This page collects calculated maximum atomic spin moment, change in volume per atom, maximum gap near the Fermi level and distance to the site's neighbours for 19 gold-doped crystals. The calculations were carried out in VASP at the PBEsol level.

```
crystal,crystal structure,defect,max. spin moment of an atom (μB),change in volume (%),max. gap near the Fermi level (eV),mean distance to neighbours (Å)
K4ZnAs2,R-3m,"Au-doped, cell of 28 atoms",0.1,0.07,0.582,2.420
MgSe,zinc blende,"Au-doped, cell of 54 atoms",0.2,-0.09,1.775,2.582
BaNiO3,P6_3mc,"Au-doped, cell of 30 atoms",0.3,3.58,0.879,2.005
CsCdBr3,P6_3/mmc,"Au-doped, cell of 30 atoms",0.4,0.16,1.541,2.775
Rb2PtCl4,P4/mmm,"Au-doped, cell of 28 atoms",0.4,0.68,0.885,2.419
PbCl2,Pnma,"Au-doped, cell of 24 atoms",0.4,0.22,1.946,2.884
TiZnO3,R3c,"Au-doped, cell of 40 atoms",0.5,1.66,1.615,2.282
Mg3Zn2O5,C2/m,"Au-doped, cell of 30 atoms",0.5,2.91,0.762,2.294
MgAlInO4,R3m,"Au-doped, cell of 28 atoms",0.5,2.70,0.351,2.189
Mg2ZnO3,C2/m,"Au-doped, cell of 36 atoms",0.5,2.94,0.628,2.279
Mg3ZnO4,C2/m,"Au-doped, cell of 32 atoms",0.5,2.91,0.900,2.290
Mg2SiSnO6,R3,"Au-doped, cell of 40 atoms",0.5,2.16,1.078,2.277
ZnSnO3,R3c,"Au-doped, cell of 40 atoms",0.5,1.75,0.797,2.182
MgCdSn2O6,R3,"Au-doped, cell of 40 atoms",0.5,2.38,0.922,2.297
MgSiO3,C2/c,"Au-doped, cell of 40 atoms",0.5,3.92,2.120,2.296
MgF2,P4_2/mnm,"Au-doped, cell of 24 atoms",0.6,5.25,2.271,2.235
Al2O3,R-3c,"Au-doped, cell of 40 atoms",0.9,3.20,2.846,2.135
HfTiNi2O6,R3,"Au-doped, cell of 40 atoms",1.5,2.25,0.331,2.246
MnGeO3,R-3,"Au-doped, cell of 40 atoms",4.4,0.84,0.858,2.439
```

- For Au-doped Al2O3, a maximum gap near the Fermi level of 2.846 eV is calculated, which is the largest in the table. The smallest maximum gap near the Fermi level is that of Au-doped HfTiNi2O6, 0.331 eV.
- The distance to the site's neighbours cannot be told from the maximum gap near the Fermi level here, since no clear relation between the two is found.
- The maximum gap near the Fermi level of Au-doped BaNiO3, 0.879 eV, is close to that of Au-doped Rb2PtCl4, 0.885 eV. The distance to the site's neighbours, however, is 2.005 Å for Au-doped BaNiO3 and 2.419 Å for Au-doped Rb2PtCl4.